**Computed volumes per atom for crystals of space group Fmm2**

We calculated the volumes per atom of 15 crystals of space group Fmm2 using EAM as implemented in LAMMPS 22 Jul 2025, and the results are collected in the following table. The mean atomic mass given in the table follows from the composition alone and does not depend on the calculations.

```
crystal	mean atomic mass (u)	volume per atom (Å³)
Ni3Au2Pd2Pt	122.24	14.0
TaWMo	153.58	16.4
Fe2Co3Ni2Pt	75.12	11.2
Ag3W4	151.28	16.8
Fe4Co6NiPt	69.23	11.4
Ta2W2Mo	165.11	16.6
CoNi12PdPt2	78.74	11.4
Al3Cu2Pt	67.19	14.7
TaW2Mo2	148.11	16.1
TaW3Mo	165.68	16.2
Ta3Co2Mo	126.11	15.2
Fe2CoNi2Pt3	109.16	11.9
W4Mo3	146.17	15.8
NiAu2Pd2Pt3	156.34	14.9
Ru	101.07	13.4
```

The largest volume per atom in the table is found for Ag3W4, at 16.8 Å³, and the smallest for Fe2Co3Ni2Pt, at 11.2 Å³. The volume per atom and the mean atomic mass tend to increase together, so that crystals whose volume per atom is larger mostly show a higher mean atomic mass.

This trend does not hold for every pair, however. Of Ag3W4 and TaW3Mo, Ag3W4 has the larger volume per atom (16.8 Å³ against 16.2 Å³), yet its mean atomic mass (151.28 u) is lower than that of TaW3Mo (165.68 u). Another case of this kind is Al3Cu2Pt, whose volume per atom of 14.7 Å³ exceeds the 11.4 Å³ of CoNi12PdPt2, yet whose mean atomic mass of 67.19 u is lower than the corresponding 78.74 u. With volumes per atom of 14.7 Å³ and 14.9 Å³, Al3Cu2Pt and NiAu2Pd2Pt3 are nearly alike in this respect, whereas their mean atomic masses, 67.19 u and 156.34 u, are clearly not. For the 3 crystals that contain iron, the mean volume per atom amounts to 11.5 Å³, whereas the other crystals have a mean of 15.1 Å³.